The following table covers 10 films that contain silver. The surface energy and mean nearest-neighbour distance given there were calculated in UPET with PET-MAD-S 1.6.

| crystal | crystal structure | film | surface energy (J/m²) | mean nearest-neighbour distance (Å) |
|---|---|---|---|---|
| LiAgF2(100) | Pmn2_1 | 4.7 Å | 0.5 | 1.93 |
| CaAg(010) | Cmcm | 5.7 Å | 0.5 | 2.96 |
| BaAg2As2(100) | I4/mmm | 4.5 Å | 0.8 | 2.73 |
| BeAg2SnS4(100) | I-4 | 14.1 Å | 0.8 | 2.23 |
| CuAg2Sn(100) | Pmmn | 9.4 Å | 0.8 | 2.80 |
| AlAg(11-20) | WC type | 7.4 Å | 1.0 | 2.71 |
| Ag3Pd(11-20) | P-6m2 | 8.5 Å | 1.2 | 2.76 |
| ThAg2(11-20) | P6/mmm | 7.2 Å | 1.3 | 2.94 |
| Zr2Ag(001) | I4/mmm | 6.0 Å | 2.5 | 2.94 |
| AlAgO2(10-10) | R-3m | 6.7 Å | 2.6 | 1.90 |

At 2.96 Å, the mean nearest-neighbour distance of CaAg(010) is the largest in the table. That of AlAgO2(10-10), at 1.90 Å, is the smallest. As far as this table shows, the surface energy gives no clear indication of the mean nearest-neighbour distance.